## A comparison of ionisation energy, mean nearest-neighbour distance and minimum direct gap across sheets that contain platinum

Calculations with PBEsol, performed in GPAW, provide the ionisation energy, mean nearest-neighbour distance and minimum direct gap of the 11 sheets that contain platinum gathered in the following table.

| crystal | ionisation energy (eV) | mean nearest-neighbour distance (Å) | minimum direct gap (eV) |
|---|---|---|---|
| NiPtO4 | 7.3 | 1.908 | 0.604 |
| PtO2 | 6.9 | 2.025 | 2.200 |
| PdPtSe2S2 | 5.3 | 2.282 | 1.381 |
| Pt2SnS6 | 6.1 | 2.396 | 1.823 |
| Pt3SnS8 | 6.1 | 2.397 | 1.643 |
| Hf2PtSnS8 | 6.3 | 2.482 | 1.326 |
| Pt4SnSe10 | 5.4 | 2.511 | 1.079 |
| Pt2SnSe6 | 5.5 | 2.520 | 1.306 |
| Pt3SnSe8 | 5.6 | 2.521 | 1.219 |
| HfPtSe4 | 5.1 | 2.556 | 0.655 |
| Pt2SnTe6 | 4.7 | 2.696 | 0.659 |

Crystals with a larger mean nearest-neighbour distance tend to have a lower ionisation energy. Not every pair follows this pattern. Although Hf2PtSnS8 has a larger mean nearest-neighbour distance than PdPtSe2S2, 2.482 Å versus 2.282 Å, its ionisation energy of 6.3 eV is higher than that of PdPtSe2S2, which is 5.3 eV. A second exception concerns Pt3SnSe8 and Pt4SnSe10. Although Pt3SnSe8 has the larger mean nearest-neighbour distance (2.521 Å against 2.511 Å), its ionisation energy is higher than that of Pt4SnSe10 (5.6 eV against 5.4 eV). The mean nearest-neighbour distance ranges from 1.908 Å for NiPtO4 to 2.696 Å for Pt2SnTe6.